Minimum optical phonon frequency, longitudinal speed of sound and lattice parameter a for a set of crystals of space group P2_1

The minimum optical phonon frequency, longitudinal speed of sound and lattice parameter a of 15 crystals of space group P2_1 are given in the table below. None of these values is measured: each was calculated with PBEsol in VASP.

| crystal | min. optical phonon at Γ (cm⁻¹) | longitudinal speed of sound (km/s) | a (Å) |
|---|---|---|---|
| TiNbNO3 | 148 | 8.234 | 4.8766 |
| ZrNbNO3 | 133 | 7.659 | 5.0446 |
| SiGeN2O | 157 | 7.235 | 5.3719 |
| NiRuSi2 | 144 | 7.047 | 4.5594 |
| HfNbNO3 | 126 | 6.733 | 5.0207 |
| ScTaO4 | 122 | 6.712 | 4.9988 |
| YNbO4 | 115 | 6.630 | 5.1581 |
| Ru2SiGe | 136 | 6.079 | 4.7551 |
| YTaO4 | 124 | 6.018 | 5.1343 |
| GaRu2P | 131 | 5.784 | 4.7151 |
| Co2SbAsSe2 | 111 | 5.631 | 5.8079 |
| FePdAs2Se2 | 115 | 5.628 | 5.8435 |
| AlNO4 | 66 | 5.503 | 4.4422 |
| NbInS2O2 | 67 | 4.787 | 5.7483 |
| HfSnS4 | 58 | 4.650 | 6.2652 |

Looking at the minimum optical phonon frequency, the two ends of the range are SiGeN2O at 157 cm⁻¹ and HfSnS4 at 58 cm⁻¹. There is a general tendency for the longitudinal speed of sound to be higher where the minimum optical phonon frequency is higher. Ru2SiGe goes against this. Its minimum optical phonon frequency is higher than that of HfNbNO3 (136 cm⁻¹ against 126 cm⁻¹), yet its longitudinal speed of sound is lower (6.079 km/s against 6.733 km/s). Likewise, GaRu2P has a higher minimum optical phonon frequency than ScTaO4 (131 cm⁻¹ and 122 cm⁻¹ respectively), but the longitudinal speed of sound of GaRu2P is lower, with 5.784 km/s against 6.712 km/s.